Calculated distance to the site's neighbours and substitution energy, tellurium-doped crystals

Below: distance to the site's neighbours and substitution energy for 10 tellurium-doped crystals, as calculated with PET-OMAD-S in UPET.

| crystal | crystal structure | defect | mean distance to neighbours (Å) | substitution energy (eV) |
|---|---|---|---|---|
| WO3 | P4/nmm | Te-doped, cell of 32 atoms | 1.9463 | 7.115 |
| Cu3AsS4 | Pmn2_1 | Te-doped, cell of 32 atoms | 2.5368 | 0.860 |
| Pd3P | Pnma | Te-doped, cell of 32 atoms | 2.6108 | 1.990 |
| LiMgSb | half-Heusler | Te-doped, cell of 24 atoms | 2.7242 | -0.795 |
| TiSeS | – | Te-doped, sheet, cell of 36 atoms | 2.7527 | 0.990 |
| AlInSbP | R3m | Te-doped, cell of 28 atoms | 2.7786 | -0.496 |
| ScZrAgSe4 | Imma | Te-doped, cell of 56 atoms | 2.8147 | 0.824 |
| In4As3P | Pmm2 | Te-doped, cell of 32 atoms | 2.8651 | -0.117 |
| InSb | wurtzite | Te-doped, cell of 36 atoms | 2.9287 | -0.474 |
| BaMg2Bi2 | P-3m1 | Te-doped, cell of 30 atoms | 2.9882 | -1.002 |

The largest distance to the site's neighbours in the table was found for Te-doped BaMg2Bi2, at 2.9882 Å. The smallest distance to the site's neighbours was that of Te-doped WO3, at 1.9463 Å. Crystals with a higher substitution energy mostly had a smaller distance to the site's neighbours. Te-doped ScZrAgSe4 and Te-doped LiMgSb were one exception. Although Te-doped ScZrAgSe4 had the higher substitution energy (0.824 eV, against -0.795 eV for Te-doped LiMgSb), its distance to the site's neighbours of 2.8147 Å was larger than the 2.7242 Å of Te-doped LiMgSb. For Te-doped In4As3P and Te-doped AlInSbP the tendency did not hold either. The substitution energy was -0.117 eV for Te-doped In4As3P and -0.496 eV for Te-doped AlInSbP, so the substitution energy of Te-doped In4As3P was higher. The distance to the site's neighbours was 2.8651 Å for Te-doped In4As3P and 2.7786 Å for Te-doped AlInSbP, so the distance to the site's neighbours of Te-doped In4As3P was larger.

All defects were treated as neutral, and the energies refer to atoms exchanged with the pure elements.